Calculated values: maximum atomic spin moment and maximum gap near the Fermi level of point defects in crystals that contain oxygen

Calculations with vdW-DF-cx in SIESTA 5.4.2 supplied the maximum atomic spin moment and maximum gap near the Fermi level of the 7 point defects in crystals that contain oxygen shown in the table. A relaxation with PBEsol preceded these calculations and supplied the crystal structures.

| crystal | crystal structure | defect | max. spin moment of an atom (μB) | max. gap near the Fermi level (eV) |
|---|---|---|---|---|
| Rh2O3 | R-3c | Ni-doped, cell of 40 atoms | 0.974 | 0.375 |
| KMnO2 | Pnma | K vacancy, cell of 31 atoms | 3.498 | 0.578 |
| CsNbWO6 | Imma | W vacancy, cell of 35 atoms | 0.734 | 2.133 |
| Al2O3 | R-3c | As-doped, cell of 40 atoms | 0.555 | 2.398 |
| Ba2ZrO4 | I4/mmm | Sb-doped, cell of 35 atoms | 0.245 | 2.450 |
| ZrHf2TiO8 | P-42m | Li interstitial, cell of 25 atoms | 0.431 | 3.257 |
| BPO4 | I-4 | B vacancy, cell of 29 atoms | 0.591 | 6.377 |

In most pairs of crystals, the one whose maximum atomic spin moment is larger has the smaller maximum gap near the Fermi level. One departure from the trend concerns the B vacancy in BPO4 and Sb-doped Ba2ZrO4. The maximum atomic spin moment is 0.591 μB for the B vacancy in BPO4 and 0.245 μB for Sb-doped Ba2ZrO4, while the maximum gap near the Fermi level is 6.377 eV and 2.450 eV respectively, so the maximum gap near the Fermi level of the B vacancy in BPO4 is larger.